For each of 9 crystals of space group Fm-3m, the workflow calculated the formation energy, mean nearest-neighbour distance and band gap with WC, using Quantum ESPRESSO 7.5. The results are collected in the following table.

| crystal | formation energy (eV/atom) | mean nearest-neighbour distance (Å) | band gap (eV) |
|---|---|---|---|
| Cs2RbAgF6 | -2.112 | 2.3831 | 0.0 |
| Cs2NaAgF6 | -2.131 | 2.3244 | 0.0 |
| Cs2KAgF6 | -2.134 | 2.3611 | 0.0 |
| NaRePb2O6 | -1.434 | 2.1014 | 1.5 |
| Cs2TaNbO6 | -2.428 | 2.2157 | 1.5 |
| Rb2TaNbO6 | -2.583 | 2.1781 | 1.7 |
| Na2TaNbO6 | -2.606 | 2.1357 | 1.9 |
| K2GaAgF6 | -2.381 | 2.1746 | 2.0 |
| Tl2SnCl6 | -1.034 | 2.6737 | 2.2 |

In this table, band gap and mean nearest-neighbour distance show no clear relation to each other. Averaged over the 4 crystals that contain caesium, the band gap is 0.4 eV. For the rest of the table the mean is 1.9 eV.

Calculations with WC usually give band gaps that are smaller than the measured ones.